Below are the static permittivity, linear thermal expansion coefficient at 300 K, electronic permittivity and mean nearest-neighbour distance of 8 crystals of space group I-4, obtained from PBEsol calculations in VASP 6.6.1.

| crystal | static relative permittivity | linear thermal expansion at 300 K (×10⁻⁶/K) | electronic relative permittivity | mean nearest-neighbour distance (Å) |
|---|---|---|---|---|
| BNO4 | 6.3 | 5.76 | 3.3 | 1.396 |
| BPO4 | 4.9 | 7.27 | 2.6 | 1.478 |
| BAsO4 | 5.8 | 6.33 | 3.1 | 1.513 |
| SiGeO4 | 4.5 | 5.93 | 2.5 | 1.649 |
| SnSiO4 | 5.0 | 2.88 | 2.6 | 1.686 |
| AlPSe4 | 10.0 | 13.74 | 7.3 | 2.259 |
| ZnGa2Se4 | 11.0 | 8.47 | 8.0 | 2.427 |
| ZnAlInSe4 | 10.5 | 7.95 | 7.5 | 2.447 |

No crystal in the table exceeds AlPSe4 in linear thermal expansion coefficient at 300 K, at 13.74 ×10⁻⁶/K, and none falls below SnSiO4, at 2.88 ×10⁻⁶/K. Crystals with a higher electronic permittivity tend to have a larger linear thermal expansion coefficient at 300 K as well. The trend does not hold for BNO4 relative to BPO4. The electronic permittivity is higher for BNO4 (3.3) than for BPO4 (2.6), while the linear thermal expansion coefficient at 300 K is smaller for BNO4 (5.76 ×10⁻⁶/K) than for BPO4 (7.27 ×10⁻⁶/K). Of the crystals listed, 3 contain selenium. Their linear thermal expansion coefficient at 300 K averages 10.05 ×10⁻⁶/K, that of the others 5.63 ×10⁻⁶/K. Replacing one element by its heavier group neighbours does not shift the linear thermal expansion coefficient at 300 K steadily either way: BNO4 5.76 ×10⁻⁶/K, BPO4 7.27 ×10⁻⁶/K, BAsO4 6.33 ×10⁻⁶/K.